# A table of point defects in crystals that contain cobalt with their maximum shift of a host atom, defect formation energy and outward shift of the neighbours

Here we collect 16 point defects in crystals that contain cobalt together with their maximum shift of a host atom, defect formation energy and outward shift of the neighbours. Every value was calculated with PET-OMat-S, using UPET 0.3.1.

| crystal | crystal structure | defect | max. shift of a host atom (Å) | defect formation energy (eV) | mean outward shift of neighbours (Å) |
|---|---|---|---|---|---|
| TaCo4Ir | F-43m | Ta vacancy, cell of 23 atoms | 0.054 | 4.14 | 0.0 |
| Nb2Co9W | R3m | Nb vacancy (site 2 of 2), cell of 35 atoms | 0.100 | 4.08 | −0.1 |
| YGa5Co | P4/mmm | Y vacancy, cell of 27 atoms | 0.194 | 2.72 | −0.1 |
| CoNi3Si8 | Cmmm | Ni vacancy (site 2 of 2), cell of 23 atoms | 0.288 | 2.64 | −0.1 |
| VCoNiSi3 | R3m | V vacancy, cell of 23 atoms | 0.136 | 1.96 | 0.0 |
| CoNiIrSi6 | Imm2 | Si vacancy (next to 1 Co, 1 Ir, 2 Ni and 6 Si), cell of 35 atoms | 0.163 | 1.67 | 0.0 |
| Co3S4 | Fd-3m | S vacancy, cell of 27 atoms | 0.117 | 1.57 | 0.1 |
| CoPd | R-3m | Co vacancy, cell of 31 atoms | 0.120 | 1.27 | 0.0 |
| CoNiPd | P3m1 | Pd vacancy, cell of 26 atoms | 0.060 | 1.25 | 0.0 |
| HfCoNiSi2 | I-4m2 | Co vacancy, cell of 24 atoms | 0.183 | 1.13 | −0.2 |
| TaCo3 | Cu3Au type | Co-on-Ta antisite, cell of 32 atoms | 0.071 | 1.05 | −0.1 |
| TiNbCo4 | F-43m | Nb-on-Co antisite, cell of 24 atoms | 0.115 | 1.02 | 0.0 |
| MnGaCo2 | Heusler | Mn-on-Co antisite, cell of 32 atoms | 0.039 | 0.47 | 0.0 |
| CoSbS | P2_13 | S-on-Sb antisite, cell of 24 atoms | 0.193 | 0.41 | −0.2 |
| Fe4CoNi2Pd | Amm2 | Fe-on-Pd antisite, cell of 32 atoms | 0.130 | 0.33 | 0.0 |
| CoRuMo2 | P4/mmm | Ru-on-Co antisite, cell of 32 atoms | 0.038 | 0.00 | 0.0 |

Knowing the maximum shift of a host atom of a crystal in this table tells us little about its defect formation energy. The defect formation energy is highest for the Ta vacancy in TaCo4Ir, at 4.14 eV, and lowest for the Ru-on-Co antisite in CoRuMo2, at 0.00 eV. The defects are neutral, and their energies refer to atoms exchanged with the pure elements.